Below are 16 crystals of space group R-3m with their density, elastic constant C13, elastic constant C44 and shear modulus. Every value comes from a MACE-MPA-0 calculation in MACE 0.3.16.

| crystal | density (g/cm³) | C13 (GPa) | C44 (GPa) | shear modulus (GPa) |
|---|---|---|---|---|
| Ti3V2CN4 | 5.6 | 176 | 155 | 127 |
| CoCuSi4 | 4.7 | 120 | 26 | 26 |
| Fe3Ni4Pt | 10.3 | 118 | 73 | 80 |
| Co3Rh | 9.6 | 108 | 93 | 110 |
| Sc2Al2InN5 | 5.1 | 100 | 104 | 111 |
| AlGa2In2N5 | 7.2 | 98 | 100 | 107 |
| Co3PtSiS2 | 8.1 | 86 | 54 | 40 |
| Al6As2C3 | 3.5 | 70 | 29 | 33 |
| ScSb5O12 | 5.7 | 64 | 20 | 33 |
| TiNiSi4 | 4.1 | 60 | 81 | 64 |
| MgZr4O8 | 4.7 | 50 | 28 | 42 |
| In4AuPt | 9.9 | 47 | 21 | 23 |
| MgPb6Se7 | 7.5 | 36 | 32 | 21 |
| MgGa2Sb2 | 5.0 | 29 | 12 | 15 |
| Sb | 6.2 | 27 | 15 | 15 |
| GeSn4 | 5.5 | 27 | 10 | 10 |

Of all entries, Ti3V2CN4 shows the highest elastic constant C44 and GeSn4 the lowest elastic constant C44. In general, the shear modulus is higher where the elastic constant C44 is higher, though not in every case. Compare MgPb6Se7 with ScSb5O12: a higher elastic constant C44 for MgPb6Se7 (32 GPa against 20 GPa) comes with a lower shear modulus (21 GPa against 33 GPa).